**Volume per atom and maximum atomic spin moment across a set of crystals of three elements**

We have now calculated the volume per atom and maximum atomic spin moment for 7 crystals of three elements, using PBE in VASP, and the results are collected in the table.

| crystal | volume per atom (Å³) | max. spin moment of an atom (μB) |
|---|---|---|
| Sr3Co4Si4 (I-43m) | 17.96 | 0.0 |
| La5Al9Ni6 (R-3m) | 19.96 | 0.0 |
| Rb4Co7Ge2 (R-3m) | 24.84 | 1.8 |
| Mn2AlSb (P2_1) | 15.23 | 2.4 |
| Fe2Ni13Mo11 (R-3m) | 12.81 | 2.5 |
| Fe2CoCu (Cmmm) | 11.57 | 2.6 |
| Mn3Ni20P6 (Fm-3m) | 11.57 | 4.0 |

As a rough rule here, the larger the volume per atom, the smaller the maximum atomic spin moment. Rb4Co7Ge2 and Sr3Co4Si4 go against this. The volume per atom of Rb4Co7Ge2 is larger (24.84 Å³ versus 17.96 Å³), but its maximum atomic spin moment, 1.8 μB, is larger than the 0.0 μB of Sr3Co4Si4.